### Results for crystals of space group Pmm2 that contain nickel: Young's modulus, Debye temperature and volume per atom

So far I have finished 14 crystals of space group Pmm2 that contain nickel. The table shows their Young's modulus, Debye temperature and volume per atom, all calculated with MACE-MPA-0 in MACE.

| crystal | Young's modulus (GPa) | elastic Debye temperature (K) | volume per atom (Å³) |
|---|---|---|---|
| NiCuAg4Sn2 | 51.4 | 181.59 | 17.46 |
| FeCo2Ni4Au | 223.2 | 415.88 | 12.03 |
| Ni12Sn3Sb | 146.1 | 340.17 | 12.90 |
| Al4Ni2RhIr | 207.6 | 435.40 | 12.90 |
| Al8Co3NiCu3Pt | 160.2 | 422.83 | 12.54 |
| Co6NiRh | 244.9 | 468.37 | 11.44 |
| CoNiRu | 299.5 | 494.35 | 12.15 |
| FeCoNi2 | 242.7 | 488.02 | 11.21 |
| Fe2CoNi4Pt | 256.7 | 447.89 | 11.89 |
| MnFe2Ni6Pt3 | 251.4 | 404.03 | 12.62 |
| Co6NiPt | 242.9 | 430.33 | 11.64 |
| NiCu2Ir | 175.1 | 329.07 | 12.44 |
| NiCu4PdSn2 | 106.7 | 280.86 | 14.45 |
| FeCo2Ni | 186.8 | 426.73 | 11.20 |

Broadly, a crystal with a higher Debye temperature has a smaller volume per atom in these results. I note an exception in CoNiRu compared with FeCo2Ni: its Debye temperature is higher (494.35 K versus 426.73 K), while its volume per atom is larger (12.15 Å³ versus 11.20 Å³). Among the crystals that contain tin, 3 in all, the volume per atom averages 14.94 Å³, against 12.01 Å³ for the others.